### Point defects in crystals that contain copper and their calculated change in volume per atom and density of states near the Fermi level

Calculated values of change in volume per atom and density of states near the Fermi level are given below for 9 point defects in crystals that contain copper. All were obtained with PBE using GPAW.

```json
[
  {"crystal": "BaGa4Cu3", "crystal structure": "P4/mmm", "defect": "8.33% Co", "change in volume (%)": -1.06, "DOS within 0.4 eV of the Fermi level (states/eV per atom)": 0.5},
  {"crystal": "Co3Cu", "crystal structure": "P-6m2", "defect": "16.7% Ni", "change in volume (%)": 0.05, "DOS within 0.4 eV of the Fermi level (states/eV per atom)": 1.0},
  {"crystal": "ScCuSi", "crystal structure": "P-62m", "defect": "In-doped, cell of 27 atoms", "change in volume (%)": 2.35, "DOS within 0.4 eV of the Fermi level (states/eV per atom)": 0.3},
  {"crystal": "Al4CuRu", "crystal structure": "R-3m", "defect": "25% Zn", "change in volume (%)": 1.11, "DOS within 0.4 eV of the Fermi level (states/eV per atom)": 0.4},
  {"crystal": "Al5Cu3", "crystal structure": "Pm", "defect": "8.33% Ag", "change in volume (%)": 1.48, "DOS within 0.4 eV of the Fermi level (states/eV per atom)": 0.3},
  {"crystal": "CuS2", "crystal structure": "Pa-3", "defect": "12.5% Te", "change in volume (%)": 6.71, "DOS within 0.4 eV of the Fermi level (states/eV per atom)": 0.5},
  {"crystal": "Be2Cu", "crystal structure": "cubic Laves", "defect": "Zn-doped, cell of 24 atoms", "change in volume (%)": 1.04, "DOS within 0.4 eV of the Fermi level (states/eV per atom)": 0.2},
  {"crystal": "Al5CuW2", "crystal structure": "Cmmm", "defect": "12.5% Cr, +1.6% biaxial strain in the (110) plane", "change in volume (%)": -0.22, "DOS within 0.4 eV of the Fermi level (states/eV per atom)": 0.2},
  {"crystal": "CuO", "crystal structure": "P4_2/mmc", "defect": "25% Cl, +1% biaxial strain in the (001) plane", "change in volume (%)": 10.20, "DOS within 0.4 eV of the Fermi level (states/eV per atom)": 0.6}
]
```

A mean density of states near the Fermi level of 0.3 states/eV per atom is found for the 3 crystals that contain aluminium, compared with 0.5 states/eV per atom for the remainder. No clear relation between the density of states near the Fermi level and the change in volume per atom is apparent in this table.